### Computed electron affinity, ionisation energy and maximum atomic spin moment of selected films that contain oxygen

The table lists the electron affinity, ionisation energy and maximum atomic spin moment of 7 films that contain oxygen, calculated with PBE in CP2K. The crystal structures had been relaxed beforehand with PBEsol.

| crystal | crystal structure | film | electron affinity (eV) | ionisation energy (eV) | max. spin moment of an atom (μB) |
|---|---|---|---|---|---|
| HfVO4(100) | Cmmm | 13.1 Å | 6.2 | 6.291 | 1.169 |
| TaCrO4(110) | I4_1md | 7.0 Å | 5.4 | 6.402 | 2.999 |
| TiVO4(010) | Cmmm | 6.5 Å | 5.3 | 5.361 | 1.111 |
| Mg3Zn5Ni2O10(11-20) | – | 8 Å, Ni at the surface | 4.9 | 5.200 | 1.556 |
| MnWO4(001) | P2/c | 7.5 Å | 4.4 | 5.273 | 4.865 |
| Cs2NiO2(110) | I4/mmm | 12.3 Å | 2.3 | 3.469 | 1.131 |
| TiNiO3(0001) | R-3 | 4.5 Å | 2.0 | 2.032 | 1.528 |

MnWO4(001) has the largest maximum atomic spin moment in the table (4.865 μB), and TiVO4(010) the smallest maximum atomic spin moment (1.111 μB). Sorting the crystals by ionisation energy does not produce any clear ordering in maximum atomic spin moment.